## Calculated elastic constant C44, Debye temperature and maximum zone-centre phonon frequency without LO shift of crystals of four elements

For 20 crystals of four elements, the table gives the elastic constant C44, Debye temperature and maximum zone-centre phonon frequency without LO shift as calculated with MACE-MPA-0 in MACE. The mean atomic mass is not computed but derived from the chemical formula.

```
crystal      structure  mean atomic mass (u)  C44 (GPa)  elastic Debye temperature (K)  max. phonon at Γ, no LO shift (cm⁻¹)
InAuPdSn          P3m1                134.23         31                         163.80                                167.61
MgIn2SbP        P6_3mc                 81.34         14                         190.34                                206.01
Co3Pd3PtW        P-4m2                109.37         98                         349.56                                211.09
TiCo3Ru3Mo       P-4m2                 77.98        126                         453.18                                228.53
Sc2AlInSe6          R3                 70.55         22                         250.98                                251.49
Mg2GaCuTe4       I-42m                 86.53         21                         197.25                                254.05
Ga4In4As5P3       P3m1                 75.36         24                         265.01                                336.62
La4MnFe3Si4      P-4m2                 74.20         15                         257.94                                339.11
YInSeO             R3m                 74.67         20                         250.04                                343.96
NaSrIn3P4        P-43m                 64.33          9                         183.59                                350.83
Ga4SbAsP2          R3m                 67.19         31                         305.04                                352.60
Al5Co2PtRu2       P4mm                 65.00        107                         488.90                                356.70
Al3CuP2Se2       P-4m2                 45.55         42                         363.36                                423.64
TiVMoN3           P3m1                 39.46        133                         613.98                                482.22
HfTiNbN3          I4mm                 60.21         74                         519.97                                564.30
Si5Ge2PbC4          R3                 45.08         30                         372.01                                572.08
BaCaNb2O6        Fm-3m                 45.92         47                         489.94                                680.73
Al2InCuO4        P-6m2                 37.04         44                         553.14                                722.73
Sr2TaInO6       P4/mmm                 56.70         54                         457.62                                776.93
TaInSi2O8        I-4m2                 39.99         64                         546.49                                978.12
```

Crystals with a higher elastic constant C44 tend to have a higher Debye temperature. Against this tendency, InAuPdSn has a higher elastic constant C44 than La4MnFe3Si4 (31 GPa and 15 GPa) and still a lower Debye temperature (163.80 K and 257.94 K).

TiCo3Ru3Mo and Al2InCuO4 also run counter to the trend, with elastic constant C44 values of 126 GPa and 44 GPa but Debye temperature values of 453.18 K and 553.14 K, respectively, i.e., a higher elastic constant C44 but a lower Debye temperature for TiCo3Ru3Mo. Averaged over the 3 crystals that contain titanium, the elastic constant C44 is 111 GPa. The remaining crystals average 40 GPa. The elastic constant C44 ranges from 9 GPa for NaSrIn3P4 to 133 GPa for TiVMoN3.